Listed below are the formation energies of 10 crystals that contain tantalum, as calculated using PBE+D3(BJ) and the GPAW code. Only the mean atomic mass is taken directly from the formula rather than from the calculations. The present calculations give no indication of whether every crystal considered can be synthesised. Some exist only as hypothetical structures.

```json
[
  {"crystal": "TaPtTe2Se2 (P2/m)", "formation energy (eV/atom)": -0.309, "mean atomic mass (u)": 131.53},
  {"crystal": "TaIrTe4 (Pmn2_1)", "formation energy (eV/atom)": -0.348, "mean atomic mass (u)": 147.26},
  {"crystal": "TaMoTe2S2 (Cm)", "formation energy (eV/atom)": -0.657, "mean atomic mass (u)": 99.37},
  {"crystal": "Ta2NiSe5 (Cmcm)", "formation energy (eV/atom)": -0.714, "mean atomic mass (u)": 101.93},
  {"crystal": "TaFeS4 (P3m1)", "formation energy (eV/atom)": -0.808, "mean atomic mass (u)": 60.84},
  {"crystal": "Ta3RuSeS7 (P3m1)", "formation energy (eV/atom)": -0.918, "mean atomic mass (u)": 78.94},
  {"crystal": "TaWSeS3 (C2/m)", "formation energy (eV/atom)": -0.959, "mean atomic mass (u)": 89.99},
  {"crystal": "Ta3WSeS7 (P3m1)", "formation energy (eV/atom)": -1.069, "mean atomic mass (u)": 85.84},
  {"crystal": "Ti2Ta2Se3S5 (Pm)", "formation energy (eV/atom)": -1.093, "mean atomic mass (u)": 71.24},
  {"crystal": "TaNbSeS3 (Pm)", "formation energy (eV/atom)": -1.096, "mean atomic mass (u)": 74.83}
]
```

For most of the crystals, a higher formation energy goes together with a higher mean atomic mass. One departure from the trend involves TaFeS4 and Ta3WSeS7: TaFeS4 has the higher formation energy of the two (-0.808 eV/atom versus -1.069 eV/atom) but the lower mean atomic mass (60.84 u versus 85.84 u). Of all entries, TaPtTe2Se2 shows the highest formation energy, -0.309 eV/atom, and TaNbSeS3 the lowest, -1.096 eV/atom.